The mean nearest-neighbour distance, maximum atomic spin moment and surface energy of 12 films that contain europium are shown below. They were computed with VASP 6.6.1 at the PBEsol level.

<table>
<tr><th>crystal</th><th>crystal structure</th><th>film</th><th>mean nearest-neighbour distance (Å)</th><th>max. spin moment of an atom (μB)</th><th>surface energy (J/m²)</th></tr>
<tr><td>EuGeN2(11-20)</td><td>P3m1</td><td>3.5 Å</td><td>1.9115</td><td>6.493</td><td>0.418</td></tr>
<tr><td>Eu2TeSe(110)</td><td>P4/mmm</td><td>6.2 Å</td><td>3.0026</td><td>6.645</td><td>0.411</td></tr>
<tr><td>Eu2TeS(110)</td><td>P4/mmm</td><td>9.1 Å</td><td>2.9359</td><td>6.640</td><td>0.386</td></tr>
<tr><td>EuPd2Si2(100)</td><td>I4/mmm</td><td>4.2 Å</td><td>2.4997</td><td>6.573</td><td>1.419</td></tr>
<tr><td>EuTe(001)</td><td>rock salt</td><td>12.7 Å</td><td>3.1534</td><td>6.631</td><td>0.411</td></tr>
<tr><td>EuCo2As2(101)</td><td>I4/mmm</td><td>11.1 Å</td><td>2.3948</td><td>6.520</td><td>1.285</td></tr>
<tr><td>EuZn3(110)</td><td>Fm-3m</td><td>7.0 Å</td><td>2.7628</td><td>6.605</td><td>0.919</td></tr>
<tr><td>EuZn2AsP(11-20)</td><td>P3m1</td><td>4.1 Å</td><td>2.4887</td><td>6.619</td><td>0.781</td></tr>
<tr><td>EuMg2Bi2(0001)</td><td>P-3m1</td><td>7.6 Å</td><td>2.9293</td><td>6.633</td><td>0.555</td></tr>
<tr><td>EuF2(111)</td><td>fluorite</td><td>6.6 Å</td><td>2.4357</td><td>6.658</td><td>0.359</td></tr>
<tr><td>EuS(001)</td><td>rock salt</td><td>5.7 Å</td><td>2.8214</td><td>6.597</td><td>0.589</td></tr>
<tr><td>EuRh2As2(100)</td><td>I4/mmm</td><td>4.0 Å</td><td>2.4797</td><td>6.511</td><td>1.214</td></tr>
</table>

- Among these crystals, the surface energy is highest for EuPd2Si2(100) and lowest for EuF2(111). The values are 1.419 J/m² and 0.359 J/m².
- The table shows a tendency. The larger the maximum atomic spin moment, the lower the surface energy, in most cases.
- Compare EuZn3(110) and EuGeN2(11-20). The maximum atomic spin moment is 6.605 μB for EuZn3(110) and 6.493 μB for EuGeN2(11-20). The surface energy is 0.919 J/m² for EuZn3(110) and 0.418 J/m² for EuGeN2(11-20). So EuZn3(110) has the larger maximum atomic spin moment but the higher surface energy.
- Averaged over the 3 crystals that contain arsenic, the surface energy is 1.093 J/m². Averaged over the others, it is 0.607 J/m².